Below are the mean nearest-neighbour distance and Debye temperature of 15 crystals of four elements. All values were calculated with PET-MAD-S 1.6, using UPET.

```
crystal	mean nearest-neighbour distance (Å)	elastic Debye temperature (K)
Sn3PbSeS3 (P4/mmm)	2.9589	243
Na2Mg2SbAs (Pmma)	2.8430	226
TiNbPtRu (P4mm)	2.6681	296
Zr3HfSi2Ge2 (Pm)	2.6274	403
Al2GaSb2P (Imm2)	2.4796	313
NbV8MoSi6 (I-42m)	2.4523	607
Be2Cd3Se4S (I-4m2)	2.4332	254
AlGa2SbP2 (Cm)	2.4107	359
Cu2AgSbS4 (I-42m)	2.3444	260
Be2InCuS4 (I-42m)	2.2025	414
TiTaCN (Cm)	2.1482	601
YAl2InN4 (P2/m)	2.1423	690
VWCN (P3m1)	2.0901	516
Si4GeSnN8 (Pm)	1.7641	630
Al2GaBN4 (I-42m)	1.7238	933
```

The highest Debye temperature belongs to Al2GaBN4 (933 K), the lowest Debye temperature to Na2Mg2SbAs (226 K). Crystals with a larger mean nearest-neighbour distance mostly have a lower Debye temperature. Zr3HfSi2Ge2 and Cu2AgSbS4 run against this tendency. Zr3HfSi2Ge2 has the larger mean nearest-neighbour distance, 2.6274 Å against 2.3444 Å, but its Debye temperature, 403 K, is higher than the 260 K of Cu2AgSbS4. The 5 crystals that contain nitrogen have a mean Debye temperature of 674 K. The others have a mean of 338 K.